## A survey of density, volume per atom and band gap in crystals of space group C2/c

For 14 crystals of space group C2/c we collect here the density, volume per atom and band gap, obtained from calculations with LDA in VASP.

| crystal | density (g/cm³) | volume per atom (Å³) | band gap (eV) |
|---|---|---|---|
| K2Pb2Se5 | 6.02 | 27.2 | 0.79 |
| SiGe | 3.96 | 21.1 | 0.41 |
| AgSe | 7.73 | 20.1 | 0.00 |
| PtAs2 | 9.92 | 19.2 | 0.34 |
| PdAs2 | 7.50 | 18.9 | 0.34 |
| NiAs2 | 6.92 | 16.7 | 0.24 |
| IrRu2 | 16.29 | 13.4 | 0.00 |
| W2F5 | 8.61 | 12.7 | 0.00 |
| CoRu2 | 12.01 | 12.0 | 0.00 |
| Pt4B3 | 16.75 | 11.5 | 0.00 |
| Ta3WC4 | 15.09 | 10.7 | 0.00 |
| MgSiO3 | 3.18 | 10.5 | 4.70 |
| Ni4B3 | 7.85 | 8.1 | 0.00 |
| Co4B3 | 8.11 | 7.8 | 0.00 |

Of the crystals in the table, Pt4B3 has the highest density, at 16.75 g/cm³, and MgSiO3 the lowest, at 3.18 g/cm³. Crystals with a higher density mostly show a smaller band gap, even if a few do not follow this pattern. Compare PtAs2 with AgSe. Although PtAs2 has the higher density (9.92 g/cm³ versus 7.73 g/cm³), its band gap of 0.34 eV is larger than that of AgSe, which is 0.00 eV. A clear group trend appears in NiAs2 6.92 g/cm³, PdAs2 7.50 g/cm³, PtAs2 9.92 g/cm³, where the density increases step by step as one element moves down its group.